PBE+rVV10L calculations in VASP supplied the band gaps of the 9 crystals of 5 elements in the following table. The structures used here come from an earlier relaxation carried out with PBE+D3(BJ). Unlike the other quantities, the mean atomic mass requires no calculation beyond the formula.

| crystal | structure | band gap (eV) | mean atomic mass (u) |
|---|---|---|---|
| AlGaIn2Se2S2 | Pm | 0.96 | 69 |
| Nb2WSnSe4S4 | Pmm2 | 0.00 | 78 |
| Al3GaIn4Se4S4 | Pm | 1.05 | 66 |
| Al2AsPSe4S4 | P2 | 1.28 | 50 |
| AlGa3In4Se4S4 | Pm | 0.74 | 71 |
| Al2AsPSe4S4 | P-4 | 1.27 | 50 |
| Zr2TiSnN4Cl4 | Fmm2 | 1.31 | 46 |
| Hf3Sn3Te4Se2S6 | P3 | 0.00 | 97 |
| Nb2Mo2TeSe6S | P3m1 | 0.00 | 84 |

A mean band gap of 1.06 eV is found for the 5 crystals that contain aluminium, and of 0.33 eV for the rest. The band gap and the mean atomic mass broadly run against each other: crystals whose band gap is larger mostly have a lower mean atomic mass.